Table of calculated band gap, effective electron mass and effective hole mass: crystals that contain aluminium

This memo collects calculated band gap, effective electron mass and effective hole mass for 10 crystals that contain aluminium. The calculations were run with PBE+D3(BJ) in VASP. No calculation was needed for the mean atomic mass, since it follows from the formula.

| crystal | structure | band gap (eV) | mean atomic mass (u) | electron mass (mₑ) | hole mass (mₑ) |
|---|---|---|---|---|---|
| Al2CdSiO6 | P-3m1 | 0.41 | 29 | 0.39 | 1.337 |
| AlPSe2S2 | P-4 | 1.68 | 47 | 0.81 | 0.982 |
| ZnAl2P2I2 | Fmm2 | 0.77 | 62 | 0.33 | 0.656 |
| Al3Ga5Te8 | P3m1 | 0.32 | 91 | 0.30 | 0.216 |
| AlAuCl4 | C2/m | 1.46 | 61 | 0.49 | 2.772 |
| AlGa2BAs4 | Pm | 0.53 | 60 | 0.21 | 0.146 |
| Al4Te2SeS | P3 | 0.87 | 59 | 0.56 | 0.335 |
| AlInTe2 | P-6m2 | 0.50 | 99 | 0.47 | 0.227 |
| AlGa3SeS3 | P3m1 | 1.41 | 51 | 0.52 | 0.429 |
| MgAl2S4 | R-3m | 2.05 | 30 | 0.47 | 0.930 |

- At the upper end of the band gap values is MgAl2S4, with 2.05 eV. At the lower end is Al3Ga5Te8, with 0.32 eV.
- In most cases, a larger band gap goes together with a larger effective electron mass.
- Comparing MgAl2S4 with Al4Te2SeS shows an exception. The band gap of MgAl2S4 is larger (2.05 eV against 0.87 eV), while its effective electron mass is smaller (0.47 mₑ against 0.56 mₑ).
- In the comparison of ZnAl2P2I2 with AlInTe2, the tendency is broken as well. The band gap is 0.77 eV for ZnAl2P2I2 and 0.50 eV for AlInTe2, so ZnAl2P2I2 has the larger band gap. The effective electron mass of ZnAl2P2I2 is still smaller, with 0.33 mₑ against 0.47 mₑ.
- The 4 crystals that contain sulfur have a mean band gap of 1.50 eV. For the others, the mean is 0.67 eV.